**The maximum gap near the Fermi level, distance to the site's neighbours and change in volume per atom of point defects in crystals that contain germanium**

Each row of the table is one of 14 point defects in crystals that contain germanium. The maximum gap near the Fermi level, distance to the site's neighbours and change in volume per atom are given for each. The calculations used r2SCAN+rVV10 and were run in the unnamed plane-wave code.

<table>
<tr><th>crystal</th><th>crystal structure</th><th>defect</th><th>max. gap near the Fermi level (eV)</th><th>mean distance to neighbours (Å)</th><th>change in volume (%)</th></tr>
<tr><td>Ga4GeO8</td><td>C2/m</td><td>S-doped, cell of 39 atoms</td><td>2.86</td><td>2.29</td><td>1.4</td></tr>
<tr><td>GeO2</td><td>rutile</td><td>12.5% Pb</td><td>1.76</td><td>2.08</td><td>6.0</td></tr>
<tr><td>PdGeS3</td><td>C2/m</td><td>16.7% Pt</td><td>1.33</td><td>2.33</td><td>0.2</td></tr>
<tr><td>GeSe</td><td>Pnma</td><td>Cd-doped, cell of 32 atoms</td><td>0.94</td><td>2.65</td><td>0.2</td></tr>
<tr><td>MgGeAs2</td><td>I-42d</td><td>P-doped, cell of 32 atoms</td><td>0.94</td><td>2.41</td><td>−0.1</td></tr>
<tr><td>ZnGeP2</td><td>I-42d</td><td>Se-doped, cell of 32 atoms</td><td>0.93</td><td>2.50</td><td>1.3</td></tr>
<tr><td>CuIrGeS4</td><td>Imma</td><td>Si-doped, cell of 28 atoms</td><td>0.85</td><td>2.33</td><td>−1.1</td></tr>
<tr><td>Sc2Ge2Te5</td><td>P-3m1</td><td>Sn-doped, cell of 36 atoms</td><td>0.81</td><td>3.09</td><td>0.6</td></tr>
<tr><td>GeS</td><td>P2_1/m</td><td>4.17% Pb</td><td>0.62</td><td>2.80</td><td>1.4</td></tr>
<tr><td>Al6Ge5</td><td>R-3c</td><td>Si-doped, cell of 44 atoms</td><td>0.45</td><td>2.54</td><td>−0.2</td></tr>
<tr><td>Ge4TeSe2S</td><td>Pm</td><td>Sb-doped, cell of 32 atoms</td><td>0.42</td><td>2.71</td><td>−0.8</td></tr>
<tr><td>GeSb2Te4</td><td>R3m</td><td>Na-doped, cell of 28 atoms</td><td>0.37</td><td>3.11</td><td>−1.8</td></tr>
<tr><td>GeAs2Te4</td><td>R-3m</td><td>12.5% Bi</td><td>0.31</td><td>3.08</td><td>2.5</td></tr>
<tr><td>SiGe</td><td>zinc blende</td><td>Nb-doped, cell of 54 atoms</td><td>0.23</td><td>2.52</td><td>0.9</td></tr>
</table>

A rough rule holds in this set. A larger distance to the site's neighbours tends to come with a smaller maximum gap near the Fermi level. Treat it as a tendency only. Here is a case that breaks the rule. Sn-doped Sc2Ge2Te5 has a distance to the site's neighbours of 3.09 Å, Nb-doped SiGe one of 2.52 Å. So the distance to the site's neighbours is larger for Sn-doped Sc2Ge2Te5. Its maximum gap near the Fermi level is 0.81 eV, though, and that is larger than 0.23 eV for Nb-doped SiGe.